**Calculated volume per atom, formation energy and density for crystals that contain lead**

This entry records volume per atom, formation energy and density of 11 crystals that contain lead. The values were calculated with MACE-MPA-0, using MACE. The mean atomic mass came from the formula, not from the calculations.

| crystal | structure | mean atomic mass (u) | volume per atom (Å³) | formation energy (eV/atom) | density (g/cm³) |
|---|---|---|---|---|---|
| ZnCdPb10Te12 | C2/m | 158 | 33.841 | −0.383 | 7.73 |
| MgZn2PbTe4 | P-4m2 | 109 | 35.251 | −0.489 | 5.14 |
| Zr2Pb3O7 | I4/mmm | 76 | 15.652 | −2.295 | 8.10 |
| LaNbPb2O6 | Pmm2 | 74 | 18.234 | −2.324 | 6.76 |
| NbSnPb2O6 | I4/m | 72 | 14.004 | −1.799 | 8.56 |
| Sr2PbO3 | Immm | 72 | 18.161 | −2.089 | 6.56 |
| VPbS3 | P6_3/mmc | 71 | 20.385 | −0.581 | 5.77 |
| CaCd2PbO4 | P4/mmm | 67 | 15.609 | −1.402 | 7.13 |
| PbGeO3 | cubic perovskite | 66 | 11.977 | −1.446 | 9.09 |
| ZrTiPb2O6 | Fm-3m | 65 | 13.649 | −2.490 | 7.90 |
| Zr2SnPbO6 | Pmm2 | 60 | 15.175 | −2.569 | 6.61 |

- The volume per atom ranged from 11.977 Å³ for PbGeO3 to 35.251 Å³ for MgZn2PbTe4.
- In most pairs of crystals, the one with the higher mean atomic mass also had the larger volume per atom.
- Against this tendency, Zr2Pb3O7 had a higher mean atomic mass than VPbS3 (76 u and 71 u) but a smaller volume per atom (15.652 Å³ and 20.385 Å³).
- Averaged over the 8 crystals that contain oxygen, the volume per atom was 15.308 Å³. For the rest it was 29.826 Å³.